Formation energy and band gap of crystals of space group R3m

The table below lists the formation energy and band gap of 8 crystals of space group R3m, calculated with r2SCAN+D3(BJ) in GPAW 26.7.0.

```
crystal    formation energy (eV/atom)  band gap (eV)
WMo3Se4S4                      -0.888          0.940
HgPbTe2                        -0.163          0.598
GeP                            -0.015          0.000
SiP                            -0.168          0.466
SnP                             0.015          0.000
Pt8TeSe7                       -0.329          0.000
NbS2                           -1.292          0.000
ZnHgSe2                        -0.516          0.321
```

No clear relation between formation energy and band gap shows up in this table.